Elastic constant C44 and volume per atom of crystals of the Cu3Au type

SIESTA 5.4.2 was used to calculate elastic constant C44 and volume per atom at the PBE level for 13 crystals of the Cu3Au type, and the table reports the values obtained.

| crystal | C44 (GPa) | volume per atom (Å³) |
|---|---|---|
| Mg3Sn | 24.4 | 22.8 |
| Cd3Pd | 45.7 | 19.0 |
| Cd3Ni | 45.2 | 17.6 |
| ZnAu3 | 38.4 | 17.3 |
| CuAu3 | 42.4 | 16.7 |
| Li3As | 24.4 | 15.8 |
| ZrIr3 | 209.4 | 15.7 |
| HfRh3 | 149.4 | 15.4 |
| Pd3Pt | 75.7 | 15.2 |
| TaIr3 | 256.3 | 15.1 |
| PtIr3 | 192.7 | 14.8 |
| Zn3Mo | 114.4 | 14.2 |
| Al3Co | 66.2 | 13.6 |

A higher elastic constant C44 is mostly accompanied by a smaller volume per atom. The tendency does not hold for ZrIr3 compared with Al3Co. Although the elastic constant C44 of ZrIr3 is higher (209.4 GPa against 66.2 GPa), its volume per atom, 15.7 Å³, is larger than the 13.6 Å³ of Al3Co. Cd3Pd and Li3As also run counter to the tendency. Of the two, Cd3Pd has the higher elastic constant C44 (45.7 GPa versus 24.4 GPa), while its volume per atom is larger (19.0 Å³ versus 15.8 Å³). The 3 crystals that contain iridium have a mean elastic constant C44 of 219.5 GPa. The others have a mean of 62.6 GPa.